In a series of GPAW calculations with HSE06@PBE, the ionisation energy, band gap and electron affinity were determined for 7 films with (11-20) faces that contain nitrogen, and the table summarizes the outcome. The geometries entering the calculations had been obtained earlier by relaxation with PBE.

```
crystal               crystal structure                     film  ionisation energy (eV)  band gap (eV)  electron affinity (eV)
Ga5In10As11N4(11-20)                  –   11 Å, N at the surface                   5.152          0.354                   4.799
Al5Ga3In2N10(11-20)                   –   8 Å, In at the surface                   6.016          2.327                   3.689
Al5In2N7(11-20)                       –  11 Å, In at the surface                   5.883          2.198                   3.685
Al5B5P2N8(11-20)                      –    7 Å, P at the surface                   6.062          2.782                   3.280
AlGaB2N4(11-20)                    P3m1                    5.8 Å                   5.950          3.230                   2.720
AlBN2(11-20)                        R3m                    5.7 Å                   6.221          3.885                   2.336
BN(11-20)                      wurtzite                    5.1 Å                   7.475          5.430                   2.045
```

A general tendency emerges from the data, in that a smaller band gap is usually found in crystals with a larger electron affinity. One pair that departs from this trend is Al5Ga3In2N10(11-20) and Al5In2N7(11-20). Although the electron affinity of Al5Ga3In2N10(11-20) is larger (3.689 eV compared with 3.685 eV), its band gap of 2.327 eV is larger than the 2.198 eV found for Al5In2N7(11-20). Of all the crystals listed, BN(11-20) shows the largest band gap (5.430 eV) and Ga5In10As11N4(11-20) the smallest (0.354 eV). The mean band gap amounts to 1.626 eV among the 3 crystals that contain indium and to 3.832 eV among the remaining ones.